## Crystals that contain bismuth, calculated density and mean nearest-neighbour distance

The table below lists the density and mean nearest-neighbour distance of 7 crystals that contain bismuth, calculated with HISS in the unnamed plane-wave code.

| crystal | structure | density (g/cm³) | mean nearest-neighbour distance (Å) |
|---|---|---|---|
| Bi2SeO2 | I4/mmm | 9.68 | 2.4905 |
| BiSb | R3m | 8.16 | 2.9668 |
| Lu2BiN | P4/nmm | 10.86 | 2.4488 |
| AlCdBiTe | R3m | 5.99 | 2.7197 |
| Ni4Sn2BiSb | I4/mmm | 9.32 | 2.5800 |
| AlGa2Cd3Bi3Te3 | Cm | 6.36 | 2.7210 |
| BiO2 | C2/c | 9.53 | 2.0724 |

In most cases, the crystal with the larger mean nearest-neighbour distance has the lower density. Compare BiSb and AlCdBiTe: BiSb has a larger mean nearest-neighbour distance, 2.9668 Å against 2.7197 Å, and still its density of 8.16 g/cm³ is higher than the 5.99 g/cm³ of AlCdBiTe. At the top of the range in density sits Lu2BiN with 10.86 g/cm³, and at the bottom AlCdBiTe with 5.99 g/cm³.

These results say nothing about whether every crystal listed can actually be made. Some of them exist only on paper.